# Computed values of volume per atom and entropy at 298 K for crystals that contain potassium

Calculations with PET-OMAD-S in UPET yield the volume per atom and entropy at 298 K of 11 crystals that contain potassium, which the table collects.

```
crystal                   volume per atom (Å³)  entropy at 298 K (J/(K·mol of atoms))
RbK3Br4 (Pm-3m)                           36.5                                   50.6
KF (rock salt)                            18.7                                   34.2
K2BrCl (P4/mmm)                           32.9                                   45.9
KAu3Se2 (P-3m1)                           26.7                                   51.0
KMgH3 (cubic perovskite)                  12.6                                   14.9
KRh2P2 (I4/mmm)                           19.4                                   28.7
KW3 (Fm-3m)                               17.1                                   39.9
KNa3Mg4Sb4 (I4mm)                         28.1                                   39.1
KZnAs (P6_3/mmc)                          25.8                                   41.1
RbKBr2 (P4/mmm)                           37.8                                   52.1
KLiS (P4/nmm)                             21.0                                   29.4
```

On the whole, a higher entropy at 298 K goes with a larger volume per atom. The tendency does not hold for KW3 and KLiS. Although KW3 has a higher entropy at 298 K (39.9 J/(K·mol of atoms), compared with 29.4 J/(K·mol of atoms)), its volume per atom is smaller: 17.1 Å³ against 21.0 Å³. The comparison of KAu3Se2 with K2BrCl gives one more exception. The entropy at 298 K is higher for KAu3Se2 (51.0 J/(K·mol of atoms)) than for K2BrCl (45.9 J/(K·mol of atoms)), whereas KAu3Se2's volume per atom of 26.7 Å³ is smaller than the 32.9 Å³ found for K2BrCl. Averaged over the 3 crystals that contain bromine, the volume per atom is 35.7 Å³. Over the remaining crystals it is 21.2 Å³. No crystal here exceeds RbKBr2 in volume per atom, and none falls below KMgH3.